## Results for crystals that contain silicon: maximum zone-centre phonon frequency without LO shift, Debye temperature and estimated Vickers hardness

In the table, calculated values of the maximum zone-centre phonon frequency without LO shift, Debye temperature and estimated Vickers hardness are given for 12 crystals that contain silicon. The calculations were performed with UPET 0.3.1 at the PET-OMat-S level.

```
crystal	max. phonon at Γ, no LO shift (cm⁻¹)	elastic Debye temperature (K)	estimated Vickers hardness (GPa)
SiSn2 (P3m1)	320.2	249	4.0
Si2Ge3Sn (P3m1)	373.3	336	5.9
Si2Ge3Sn (Cm)	442.9	341	6.1
Si3Sn (P-4m2)	445.9	397	6.4
Si4Ge5Sn (I-4)	386.9	381	7.0
Si5Sn (P3m1)	477.6	451	7.2
Si4GeC (P3m1)	723.0	538	8.4
Si3Ge (P-4m2)	480.4	513	8.6
Si9C (I-4)	673.3	664	10.3
Si5SnN8 (Pm)	1064.8	705	13.3
Si3N4 (P6_3/m)	1028.1	925	17.8
Si4SnC5 (R3m)	908.6	878	23.2
```

Where the Debye temperature is higher, the estimated Vickers hardness is mostly higher too. A departure from this tendency is seen for Si3Sn and Si4Ge5Sn. Although the Debye temperature of Si3Sn (397 K) is higher than that of Si4Ge5Sn (381 K), its estimated Vickers hardness is lower, at 6.4 GPa against 7.0 GPa.